Calculated band gaps for crystals that contain gallium

The values of band gaps shown here for 14 crystals that contain gallium come from HSE06 calculations carried out in the unnamed plane-wave code. Structures were not relaxed in these runs but taken from a prior relaxation with PBE. Unlike the other columns, the mean atomic mass comes straight from the formula rather than from the calculations.

<table>
<tr><th>crystal</th><th>structure</th><th>band gap (eV)</th><th>mean atomic mass (u)</th></tr>
<tr><td>GaIn4As2P3</td><td>I-4m2</td><td>0.82</td><td>77.2</td></tr>
<tr><td>Ca2GaSbO6</td><td>P4/mmm</td><td>2.51</td><td>36.8</td></tr>
<tr><td>Sc4GaN5</td><td>R-3m</td><td>1.41</td><td>32.0</td></tr>
<tr><td>GaIn3N4</td><td>P-43m</td><td>0.80</td><td>58.8</td></tr>
<tr><td>AlGaIn2N4</td><td>P3m1</td><td>1.44</td><td>47.8</td></tr>
<tr><td>Ga3As2N</td><td>P3m1</td><td>0.00</td><td>62.2</td></tr>
<tr><td>Al2Ga3Sb4As</td><td>R3m</td><td>0.00</td><td>82.5</td></tr>
<tr><td>ScGa3O6</td><td>R3</td><td>4.81</td><td>35.0</td></tr>
<tr><td>GaAlSb2</td><td>R3m</td><td>0.82</td><td>85.1</td></tr>
<tr><td>GaHO2</td><td>Pnma</td><td>5.04</td><td>25.7</td></tr>
<tr><td>Al2GaTlSb4</td><td>P-4m2</td><td>0.41</td><td>101.9</td></tr>
<tr><td>Ga3As2P</td><td>P3m1</td><td>1.39</td><td>65.0</td></tr>
<tr><td>Ga3O4</td><td>Fd-3m</td><td>0.00</td><td>39.0</td></tr>
<tr><td>Y3GaN4</td><td>R-3m</td><td>1.69</td><td>49.1</td></tr>
</table>

A higher mean atomic mass tends to go with a smaller band gap, although not in every case. This does not hold for Ga3As2P and Ga3O4. The mean atomic mass of Ga3As2P is higher (65.0 u against 39.0 u), but its band gap of 1.39 eV is larger than the 0.00 eV of Ga3O4.

Likewise, GaAlSb2 and Ga3As2N do not follow the trend. The mean atomic mass of GaAlSb2 is higher, at 85.1 u against 62.2 u for Ga3As2N, yet the band gap of GaAlSb2, 0.82 eV, is larger than that of Ga3As2N, 0.00 eV. The 4 crystals that contain oxygen have a mean band gap of 3.09 eV, compared with 0.88 eV for the rest. Calculations of this kind do not show whether all of these crystals can be made, and some of them exist only on paper.